## Table of band gap and mean nearest-neighbour distance: crystals that contain chlorine

The table below lists the band gap and mean nearest-neighbour distance of 18 crystals that contain chlorine, which I calculated with PBE in GPAW. Measured band gaps are usually larger than those calculated with PBE.

| crystal | structure | band gap (eV) | mean nearest-neighbour distance (Å) |
|---|---|---|---|
| TiVCl2F6 | Fm-3m | 0.000 | 2.1410 |
| Mg2BiCl | R3m | 0.000 | 2.6666 |
| Cs2TaCl6 | Fm-3m | 0.000 | 2.7192 |
| HfNbCl6 | Fm-3m | 0.000 | 2.4614 |
| K2FeCuCl6 | P4/mmm | 0.000 | 2.6159 |
| Rb2AgBiCl6 | P4/mmm | 0.000 | 2.8401 |
| Pb2NCl | R-3m | 0.000 | 2.7417 |
| Ga7CCl12 | R-3 | 0.000 | 2.4074 |
| Mg2PCl | R3m | 0.286 | 2.4745 |
| KSr2AsCl2 | P-6m2 | 0.573 | 3.1512 |
| Ag2BrCl | Imma | 0.653 | 2.8463 |
| Rb3KCd4Cl12 | Im-3m | 1.764 | 2.8481 |
| Tl2BrCl | P4/mmm | 1.996 | 3.4149 |
| CsPbCl3 | cubic perovskite | 2.125 | 3.0972 |
| ZnTl2I2Cl2 | P2_1 | 3.368 | 2.6590 |
| BaBrCl | P4/nmm | 4.402 | 3.1840 |
| Cs2ClF | R-3m | 4.942 | 3.2196 |
| BaClF | P4/nmm | 5.453 | 2.8713 |

Of all entries, Tl2BrCl comes out with the largest mean nearest-neighbour distance (3.4149 Å). The smallest mean nearest-neighbour distance is that of TiVCl2F6, at 2.1410 Å. Sorting by mean nearest-neighbour distance roughly sorts by band gap too, since larger mean nearest-neighbour distances tend to come with larger band gaps. KSr2AsCl2 and ZnTl2I2Cl2 go against this. KSr2AsCl2 has the larger mean nearest-neighbour distance of the two, 3.1512 Å compared with 2.6590 Å, but its band gap, 0.573 eV, is smaller than the 3.368 eV of ZnTl2I2Cl2. KSr2AsCl2 and BaBrCl have nearly the same mean nearest-neighbour distance (3.1512 Å and 3.1840 Å) but clearly different band gaps: 0.573 eV and 4.402 eV.